Formation energy, effective hole mass, effective electron mass and band gap of crystals of space group Cm

Listed are 10 crystals of space group Cm and their formation energy, effective hole mass, effective electron mass and band gap. The calculations used PBEsol and were carried out in ABINIT.

| crystal | formation energy (eV/atom) | hole mass (mₑ) | electron mass (mₑ) | band gap (eV) |
|---|---|---|---|---|
| ScAl3O6 | -2.99 | 0.80 | 0.401 | 3.47 |
| Al3InO6 | -2.47 | 2.21 | 0.326 | 1.49 |
| NaLiSi4N6 | -1.23 | 2.32 | 0.471 | 4.53 |
| Mg3ZnSe4 | -1.06 | 0.44 | 0.165 | 2.01 |
| CsRb3Se6 | -0.80 | 1.50 | 0.506 | 0.68 |
| Al2GaIn3N6 | -0.52 | 0.34 | 0.122 | 0.79 |
| AlGa3In2N6 | -0.52 | 0.35 | 0.131 | 1.05 |
| Zn3Cd4Te6Se | -0.40 | 0.16 | 0.064 | 0.71 |
| Al3GaInBP6 | -0.33 | 0.32 | 0.266 | 0.42 |
| AlGaInAs3 | -0.31 | 0.09 | 0.038 | 0.50 |

At one end of the formation energy column stands AlGaInAs3 with -0.31 eV/atom. At the other end stands ScAl3O6 with -2.99 eV/atom. As a rule here, the formation energy is lower in crystals whose effective hole mass is larger. NaLiSi4N6 and ScAl3O6 go against this. Although NaLiSi4N6 has the larger effective hole mass of the two (2.32 mₑ and 0.80 mₑ), its formation energy of -1.23 eV/atom is higher than the -2.99 eV/atom of ScAl3O6. The 4 crystals that contain gallium have a mean formation energy of -0.42 eV/atom. For the others, the mean is -1.49 eV/atom.